### Results for point defects in crystals that contain sulfur: change in volume per atom, maximum gap near the Fermi level and distance to the site's neighbours

This table gives the change in volume per atom, maximum gap near the Fermi level and distance to the site's neighbours of 11 point defects in crystals that contain sulfur. All values were calculated with WC using SIESTA 5.4.2.

```
crystal       crystal structure                                                                defect  change in volume (%)  max. gap near the Fermi level (eV)  mean distance to neighbours (Å)
NaH3SO5                      Cc                                                                 10% N                   1.2                                3.34                             1.06
LiLaSO                   P4/nmm                                                              12.5% Hf                  -2.1                                2.39                             2.05
Zn4Cd2SeS5                 P3m1                                            Ag-doped, cell of 36 atoms                  -0.9                                0.72                             2.55
Zn4CdS5                   I-4m2                                                                25% Li                   1.3                                2.11                             2.44
CaHgSO                   P6_3mc  Sc-doped, +1.6% biaxial strain in the (0001) plane, cell of 32 atoms                  -0.3                                0.78                             2.04
ZnHgS2                   P6_3mc                                            In-doped, cell of 32 atoms                   1.0                                0.32                             2.52
ZnCu2GeSe2S2             Pmn2_1                                                                 25% I                   7.5                                0.25                             2.74
Zn2CdS3                    P3m1                                            Al-doped, cell of 24 atoms                  -0.2                                1.82                             2.30
Zn4SeS3                      Pm                                                                25% Ga                   5.3                                0.77                             2.50
ZnCd2HgSe3S                  Pm                                            As-doped, cell of 32 atoms                  -0.6                                0.33                             2.52
VAg3Se3S                    R3m                                             P-doped, cell of 32 atoms                  -0.1                                0.43                             2.37
```

I obtain the largest maximum gap near the Fermi level for NaH3SO5 with 10% N, with 3.34 eV, and the smallest for ZnCu2GeSe2S2 with 25% I, with 0.25 eV. In general, the distance to the site's neighbours is smaller where the maximum gap near the Fermi level is larger, though not in every case. The tendency does not hold for Zn4CdS5 with 25% Li and Sc-doped CaHgSO. The maximum gap near the Fermi level of Zn4CdS5 with 25% Li is larger (2.11 eV, against 0.78 eV for Sc-doped CaHgSO). Its distance to the site's neighbours is larger (2.44 Å, against 2.04 Å). The 3 crystals that contain oxygen have a mean maximum gap near the Fermi level of 2.17 eV, compared with 0.84 eV for the others.